## Surface energy and mean nearest-neighbour distance for films with (0001) faces

Here are surface energy and mean nearest-neighbour distance for 9 films with (0001) faces. The calculations used SevenNet-0 and were carried out in SevenNet 0.13.0.

\begin{tabular}{lrrrr}
\hline
crystal & crystal structure & film & surface energy (J/m²) & mean nearest-neighbour distance (Å) \\
\hline
Fe3Co2(0001) & R-3m & 8.2 Å & 2.24 & 2.339 \\
SiO2(0001) & P3\_221 & 5.5 Å & 2.22 & 1.582 \\
Fe2Ni9Pt(0001) & P-3m1 & 18.6 Å & 1.90 & 2.477 \\
HfNi3(0001) & R-3m & 6.3 Å & 1.88 & 2.550 \\
CrSi2(0001) & P6\_422 & 6.4 Å & 1.70 & 2.438 \\
Zr(0001) & P6/mmm & 8.3 Å & 1.51 & 2.893 \\
Ag(0001) & hcp & 4.8 Å & 0.77 & 2.945 \\
In3Ni2(0001) & P-3m1 & 5.3 Å & 0.67 & 2.665 \\
Na(0001) & hcp & 12.4 Å & 0.10 & 3.706 \\
\hline
\end{tabular}

The mean nearest-neighbour distance ranges from 1.582 Å for SiO2(0001) to 3.706 Å for Na(0001). The surface energies mostly run against the mean nearest-neighbour distances. A crystal with a larger mean nearest-neighbour distance usually has a lower surface energy. Compare Fe3Co2(0001) with SiO2(0001). The mean nearest-neighbour distance of Fe3Co2(0001), 2.339 Å, is larger than the 1.582 Å of SiO2(0001). The surface energy of Fe3Co2(0001), 2.24 J/m², is higher than the 2.22 J/m² of SiO2(0001). This goes against the tendency.